**Band gaps for crystals that contain nitrogen**

Calculated values of band gaps for 8 crystals that contain nitrogen follow. Method: revPBE. Program: FLEUR. All calculations use structures relaxed earlier with LDA. Mean atomic mass is derived from composition and is not a calculated result. Such calculations leave open whether all of these crystals can be made, and some have never existed beyond paper.

| crystal | mean atomic mass (u) | band gap (eV) |
|---|---|---|
| AlB2N3 (P6_3mc) | 15.1 | 3.8 |
| YScAl2N4 (P2/m) | 30.5 | 0.6 |
| GaAlN2 (P3m1) | 31.2 | 3.1 |
| ZrVSiN (R3m) | 46.1 | 0.0 |
| YScIn2N4 (P2/m) | 52.4 | 1.9 |
| TiRu2MoN2 (P4mm) | 62.3 | 0.0 |
| HfTaNb2N4 (P2/m) | 75.2 | 0.0 |
| TiRu2WN2 (P4mm) | 77.0 | 0.0 |

The band gap averages 2.5 eV among the 3 crystals that contain aluminium and 0.4 eV among the others. As a rule, the mean atomic mass is lower where the band gap is larger. GaAlN2 is an exception: its band gap is larger than that of YScAl2N4 (3.1 eV against 0.6 eV), yet its mean atomic mass is higher (31.2 u against 30.5 u).